## Films with (11-20) faces: net spin moment per atom, mean nearest-neighbour distance and surface energy

The rows hold 13 films with (11-20) faces. Their net spin moment per atom, mean nearest-neighbour distance and surface energy are calculated values, obtained with PBEsol in VASP.

```
crystal	crystal structure	film	net moment per atom (μB)	mean nearest-neighbour distance (Å)	surface energy (J/m²)
MnCdTe2(11-20)	P3m1	4.5 Å	1.250	2.6723	0.285
FePt(11-20)	R-3m	8.1 Å	1.661	2.5576	2.299
MnFeTe2(11-20)	P-3m1	6.1 Å	1.158	2.5212	0.868
CrSe(11-20)	NiAs type	3.7 Å	1.397	2.4423	0.416
CoAg(11-20)	WC type	8.0 Å	0.834	2.4338	1.203
FeNi(11-20)	WC type	6.2 Å	1.733	2.4081	2.617
CoNiPt(11-20)	P3m1	6.5 Å	1.008	2.3978	2.374
NaCrS2(11-20)	R-3m	3.5 Å	0.750	2.3901	0.605
CoNiRu(11-20)	P3m1	3.8 Å	0.805	2.3508	2.831
CaMn2P2(11-20)	P-3m1	5.6 Å	0.869	2.3380	1.369
CoNiCu(11-20)	P3m1	3.7 Å	0.840	2.3359	2.460
CrAgS2(11-20)	R3m	5.2 Å	0.750	2.3146	0.773
CrCuS2(11-20)	R3m	6.9 Å	0.750	2.2268	0.740
```

CrSe(11-20) and CoAg(11-20) match in mean nearest-neighbour distance (2.4423 Å, 2.4338 Å) but not in net spin moment per atom (1.397 μB, 0.834 μB). Mean nearest-neighbour distance and net spin moment per atom go together, as a rule. A larger mean nearest-neighbour distance mostly comes with a larger net spin moment per atom. MnCdTe2(11-20) breaks the tendency. With 2.6723 Å, its mean nearest-neighbour distance is larger than the 2.4081 Å of FeNi(11-20). Its net spin moment per atom of 1.250 μB is smaller than the 1.733 μB of FeNi(11-20). Compare also NaCrS2(11-20) and CoNiCu(11-20). NaCrS2(11-20) has the larger mean nearest-neighbour distance: 2.3901 Å, while CoNiCu(11-20) has 2.3359 Å. Its net spin moment per atom is nevertheless smaller: 0.750 μB, while CoNiCu(11-20) has 0.840 μB.